**Calculated density and band gap for crystals that contain sulfur**

Calculations with optPBE-vdW in VASP gave density and band gap for 10 crystals that contain sulfur, as tabulated below. Mean atomic mass is taken from the formula and is not an output of the calculations.

\begin{tabular}{lrrrr}
\hline
crystal & structure & mean atomic mass (u) & density (g/cm³) & band gap (eV) \\
\hline
W3Te4S2 & P1 & 125.12 & 8.380 & 0.89 \\
TaS2 & R3m & 81.69 & 6.666 & 0.00 \\
TaNb3S8 & R3m & 59.68 & 4.876 & 0.00 \\
NbSn3S8 & P-3m1 & 58.79 & 4.110 & 0.00 \\
ZnS & P3m1 & 48.72 & 3.959 & 1.97 \\
ZnS & wurtzite & 48.72 & 3.956 & 2.02 \\
Zr3SeS5 & R3 & 56.99 & 3.920 & 0.88 \\
Si2Te3S & Cm & 78.50 & 3.754 & 0.63 \\
Ti3SeS5 & R3 & 42.54 & 3.450 & 0.00 \\
C4S3N5 & P-1 & 17.85 & 2.081 & 0.00 \\
\hline
\end{tabular}

ZnS (wurtzite) (density 3.956 g/cm³, band gap 2.02 eV) and Zr3SeS5 (density 3.920 g/cm³, band gap 0.88 eV) match closely in density but not in band gap. No clear link between density and band gap appears in these data.